**Crystals that contain scandium: band gaps**

Below are band gaps of 10 crystals that contain scandium. We calculated them with VASP 6.6.1 at the AM05 level. We did not relax the structures again here. They had already been relaxed with PBEsol. Mean atomic masses were not calculated. They were taken from the formulas.

```
crystal,mean atomic mass (u),band gap (eV)
ScPt2W (Amm2),154.74,0.000
ScTaPt2 (Amm2),154.02,0.000
ScAlIn4As5N (P3m1),76.65,0.000
ScAgS2 (R3m),54.24,1.023
ScAlInN3 (P3m1),38.13,1.628
ScP (rock salt),37.97,0.000
Sc4In2O9 (Cm),36.90,2.822
ScTiN2 (P3m1),30.21,0.000
Sc2O3 (C2/m),27.58,3.520
ScAlO3 (R3c),23.99,4.745
```

- The 3 crystals that contain oxygen have a mean band gap of 3.696 eV. The others average 0.379 eV.
- The mean atomic mass and the band gap tend to move in opposite directions.
- An example against the trend: ScAgS2 has a mean atomic mass of 54.24 u, ScTiN2 one of 30.21 u. The band gap of ScAgS2 is 1.023 eV, which is larger than 0.000 eV for ScTiN2.